## Calculated band gap and electron affinity for films with (001) faces

This brief covers 8 films with (001) faces. The band gap and electron affinity in the table come from my PBEsol calculations in GPAW 26.7.0.

```
crystal,crystal structure,film,band gap (eV),electron affinity (eV)
BaZrS3(001),Pnma,10.4 Å,0.9,4.9
SnO2(001),–,"8 Å, Sn at the surface",0.6,5.9
Ge2Sn(001),C2/m,"16.2 Å, H-capped",0.2,4.2
CsReO4(001),I4_1/amd,7.3 Å,4.4,2.9
GeSnO4(001),P2_1/c,9.8 Å,0.9,6.7
Si(001),diamond,"21.8 Å, H-capped",0.7,4.1
NaF(001),rock salt,6.9 Å,5.7,1.1
Na4SnS4(001),P-42_1c,6.9 Å,2.1,3.8
```

NaF(001) has the largest band gap here (5.7 eV), while Ge2Sn(001) has the smallest (0.2 eV). The band gap and the electron affinity tend to move in opposite directions in this table. GeSnO4(001) and Ge2Sn(001) do not fit the tendency. With 0.9 eV against 0.2 eV, GeSnO4(001) has the larger band gap, while its electron affinity of 6.7 eV is larger than the 4.2 eV of Ge2Sn(001). The crystals that contain tin, 4 in number, average 1.0 eV in band gap, while the rest average 2.9 eV.